Below are calculated band gap and isotopically pure lattice thermal conductivity at 300 K for 6 crystals that contain oxygen. Method: PBEsol, program: unnamed code.

| crystal | band gap (eV) | lattice thermal conductivity at 300 K, single isotopes (W/(m K)) |
|---|---|---|
| TiGe3O8 (Pmmm) | 1.3 | 23.8 |
| ScVO4 (I4_1/amd) | 2.6 | 3.7 |
| Ga2O3 (P6_3/mmc) | 2.1 | 6.4 |
| Ga2O3 (R3m) | 1.9 | 7.6 |
| BaTi2PbO6 (Pmm2) | 2.0 | 3.6 |
| Ge3SnO8 (Immm) | 1.2 | 21.1 |

As a rule, though with exceptions, the isotopically pure lattice thermal conductivity at 300 K is lower where the band gap is larger. Compare TiGe3O8 and Ge3SnO8: TiGe3O8 has a band gap of 1.3 eV and Ge3SnO8 one of 1.2 eV, so TiGe3O8 has the larger band gap. Its isotopically pure lattice thermal conductivity at 300 K is higher, though: 23.8 W/(m K) for TiGe3O8, 21.1 W/(m K) for Ge3SnO8. The band gap runs from 1.2 eV for Ge3SnO8 up to 2.6 eV for ScVO4.